## Computed maximum zone-centre phonon frequency without LO shift, minimum direct gap and density across crystals that contain tantalum

Calculations with vdW-DF-cx in SIESTA 5.4.2 gave the maximum zone-centre phonon frequency without LO shift, minimum direct gap and density shown here. The set covers 6 crystals that contain tantalum.

```
crystal    structure  max. phonon at Γ, no LO shift (cm⁻¹)  minimum direct gap (eV)  density (g/cm³)
LiTaO3           R-3                                 777.4                     4.45             7.02
Li2TaSbO6         R3                                 814.4                     2.97             6.40
TaBiO4          Cmmm                                 764.0                     1.88             8.73
TaAgS3           R3c                                 460.6                     0.93             6.47
NaTaS3           R3c                                 480.8                     0.90             4.77
KTaS3            R3c                                 489.6                     0.61             4.67
```

A higher density usually goes with a larger minimum direct gap in this table. TaBiO4 goes against this. Its density is higher than that of LiTaO3 (8.73 g/cm³ against 7.02 g/cm³). Yet its minimum direct gap is smaller (1.88 eV against 4.45 eV). The minimum direct gap spans from 0.61 eV for KTaS3 to 4.45 eV for LiTaO3.